Values of effective hole masses were computed with PBE in PySCF for 17 crystals that contain antimony. They are listed below. Structural relaxation had been carried out beforehand with PBEsol. The column of mean atomic mass is derived from the formula of each crystal rather than calculated.

| crystal | mean atomic mass (u) | hole mass (mₑ) |
|---|---|---|
| Al2In3BSb3P3 (P31m) | 72.3 | 0.167 |
| InAlSb2 (P3m1) | 96.3 | 0.098 |
| AlBSbP (P3m1) | 47.6 | 0.282 |
| AlIn3B2Sb3P3 (P31m) | 70.9 | 0.181 |
| Al2BiSb (Pm) | 96.2 | 0.087 |
| Al6SbAs5 (P31m) | 54.9 | 0.274 |
| Al3SbAs2 (Cmc2_1) | 58.8 | 0.267 |
| LiSbSe2 (P3m1) | 71.7 | 0.064 |
| Al2SbAs (P-4m2) | 62.7 | 0.198 |
| Al6Sb3AsP2 (Cm) | 55.3 | 0.223 |
| Al6Sb3As2P (Cm) | 59.0 | 0.214 |
| Al3SbAsP (P3m1) | 51.4 | 0.252 |
| Li3Sb (Fm-3m) | 35.6 | 0.273 |
| B2SbAs (R3m) | 54.6 | 0.229 |
| Al6SbAs2P3 (C2) | 43.9 | 0.279 |
| Al2SbAs (Pmn2_1) | 62.7 | 0.336 |
| Al6Sb5As (P31m) | 70.5 | 0.225 |

There is a tendency for the effective hole mass to be smaller in crystals whose mean atomic mass is higher. Al2SbAs (Pmn2_1) has a higher mean atomic mass than Al3SbAsP (62.7 u against 51.4 u), but its effective hole mass is larger (0.336 mₑ against 0.252 mₑ).